The table lists the maximum zone-centre phonon frequency without LO shift, Debye temperature and formation energy of 9 crystals of three elements, calculated with PBE in the unnamed code.

```
crystal   structure  max. phonon at Γ, no LO shift (cm⁻¹)  elastic Debye temperature (K)  formation energy (eV/atom)
PbSO4        Pmn2_1                               1065.49                          235.4                      −1.432
ZnNiSn2       P-3m1                                214.13                          258.3                      −0.141
SrCeO3         P3m1                                493.67                          281.9                      −3.093
Ba2MnO3        C2/c                                538.12                          292.0                      −2.188
Al3SbAs2         Pm                                359.82                          341.9                      −0.357
HfWO4           P-1                                707.32                          461.0                      −2.432
HfVO4        I4_1md                                776.28                          546.5                      −2.819
TaNbN2        P-6m2                                638.72                          626.9                      −1.079
Ta2Nb3N5      P-6m2                                598.87                          678.3                      −1.136
```

The Debye temperature ranges from 235.4 K for PbSO4 to 678.3 K for Ta2Nb3N5. Knowing the Debye temperature of a crystal in this set gives little indication of its maximum zone-centre phonon frequency without LO shift.